## Crystals that contain strontium: volume per atom, shear modulus and effective hole mass

The table lists 10 crystals that contain strontium with their volume per atom, shear modulus and effective hole mass. All values were calculated with r2SCAN in VASP 6.6.1.

\begin{tabular}{lrrr}
\hline
crystal & volume per atom (Å³) & shear modulus (GPa) & hole mass (mₑ) \\
\hline
Sr2HfGeO6 (Fm-3m) & 12.291 & 116 & 1.2 \\
Sr4H3F5 (P-43m) & 16.350 & 33 & 4.8 \\
Sr4H7F (P-43m) & 16.660 & 28 & 0.5 \\
SrCu2S2 (I4/mmm) & 17.855 & 27 & 1.5 \\
Sr6BiPN2 (Fm-3m) & 27.285 & 42 & 0.3 \\
Sr6BiAsN2 (Fm-3m) & 27.559 & 41 & 0.2 \\
Sr2CaAsBr3 (P4/mmm) & 33.389 & 22 & 0.4 \\
Sr3SiS (Imma) & 34.287 & 15 & 1.3 \\
Sr3AsBr3 (Pm-3m) & 34.990 & 21 & 0.4 \\
SrTe (rock salt) & 37.794 & 22 & 0.4 \\
\hline
\end{tabular}

Crystals with a larger volume per atom mostly have a lower shear modulus. This is a tendency, and exceptions occur. Against the trend, the shear modulus of Sr6BiPN2 is higher than that of Sr4H3F5, at 42 GPa against 33 GPa. This holds although the volume per atom of Sr6BiPN2 is larger, at 27.285 Å³ against 16.350 Å³. Among these crystals, the shear modulus is highest for Sr2HfGeO6 (116 GPa). It is lowest for Sr3SiS (15 GPa).